I ran PBE calculations in Quantum ESPRESSO on 7 point defects in crystals that contain germanium to get their distance to the site's neighbours, change in volume per atom and density of states near the Fermi level. The table gives the results.

\begin{tabular}{lrrrrr}
\hline
crystal & crystal structure & defect & mean distance to neighbours (Å) & change in volume (\%) & DOS within 0.4 eV of the Fermi level (states/eV per atom) \\
\hline
CdGeN2 & P3m1 & 25\% Al, +1\% biaxial strain in the (0001) plane & 1.822 & -0.498 & 0.23 \\
Si4GeC3 & P-43m & 12.5\% N & 1.954 & -2.809 & 0.06 \\
Si6GeC & P3m1 & P-doped, cell of 32 atoms & 2.309 & -0.845 & 0.13 \\
SiGeSn & P3m1 & 12.5\% Ga & 2.468 & -2.103 & 0.12 \\
MoSiGe & I4mm & 20\% W & 2.680 & 0.133 & 0.19 \\
Co3PtSi3Ge & R3 & 16.7\% Ga & 2.744 & 6.624 & 0.48 \\
HfTiSi2Ge2 & F222 & 16.7\% W & 2.758 & -1.602 & 0.33 \\
\hline
\end{tabular}

Co3PtSi3Ge with 16.7% Ga has the highest density of states near the Fermi level in the table, 0.48 states/eV per atom, and Si4GeC3 with 12.5% N the lowest, 0.06 states/eV per atom. As a rule, a higher density of states near the Fermi level goes with a larger change in volume per atom in this table. An exception I find is HfTiSi2Ge2 with 16.7% W, whose density of states near the Fermi level (0.33 states/eV per atom) is higher than that of MoSiGe with 20% W (0.19 states/eV per atom) while its change in volume per atom (-1.602 %) is smaller than that of MoSiGe with 20% W (0.133 %).